This table holds maximum gap near the Fermi level and maximum atomic spin moment for 7 point defects in crystals that contain oxygen, each obtained from r2SCAN calculations run in VASP. Geometry relaxation was done separately, with PBEsol.

```
crystal    crystal structure                                            defect  max. gap near the Fermi level (eV)  max. spin moment of an atom (μB)
CdAs2O6                P-31m                        Mo-doped, cell of 27 atoms                                 2.0                               0.8
Al2AsPO8                 I-4                        Hg-doped, cell of 24 atoms                                 3.2                               0.2
LaYNb2O8                  C2                        Re-doped, cell of 24 atoms                                 1.9                               1.5
SiGe2SnO8               Immm                      Ge vacancy, cell of 35 atoms                                 1.9                               0.5
LuAgO2                  R-3m                        Mn-doped, cell of 28 atoms                                 1.1                               4.0
Na2Mn3O7                 P-1                         N-doped, cell of 24 atoms                                 1.2                               2.8
YScTa2O8                  P2  Y-on-Ta antisite (site 2 of 2), cell of 24 atoms                                 4.2                               0.4
```

Mn-doped LuAgO2 has the largest maximum atomic spin moment in the table, 4.0 μB, and Hg-doped Al2AsPO8 the smallest, 0.2 μB. The maximum atomic spin moment and the maximum gap near the Fermi level tend to move in opposite directions across the table. Compare Mo-doped CdAs2O6 with the Ge vacancy in SiGe2SnO8: maximum atomic spin moment 0.8 μB and 0.5 μB, maximum gap near the Fermi level 2.0 eV and 1.9 eV. Here the larger maximum atomic spin moment comes with the larger maximum gap near the Fermi level.